**Density and lattice parameter a for a set of crystals of the CsCl type**

Listed below are the density and lattice parameter a of 10 crystals of the CsCl type, as calculated with MACE-MPA-0 in MACE. The mean atomic mass is not a result of the calculations. It follows directly from the chemical formula.

| crystal | density (g/cm³) | mean atomic mass (u) | a (Å) |
|---|---|---|---|
| CrSi | 5.6 | 40.0 | 2.877 |
| TlI | 7.0 | 165.6 | 4.293 |
| SmCd | 7.8 | 131.4 | 3.819 |
| InAg | 8.7 | 111.3 | 3.490 |
| MnPd | 8.8 | 80.7 | 3.121 |
| GaCo | 8.9 | 64.3 | 2.882 |
| InAu | 12.2 | 155.9 | 3.486 |
| CdAu | 13.2 | 154.7 | 3.387 |
| TaMo | 13.6 | 138.4 | 3.232 |
| FePt | 14.4 | 125.5 | 3.072 |

Sorting by mean atomic mass brings out a trend: the lattice parameter a is mostly larger where the mean atomic mass is higher, even if not in every case. One exception is TaMo: its mean atomic mass is higher than that of InAg (138.4 u against 111.3 u), yet its lattice parameter a is smaller, at 3.232 Å against 3.490 Å. At the top end of the lattice parameter a range stands TlI with 4.293 Å. The bottom end is CrSi with 2.877 Å.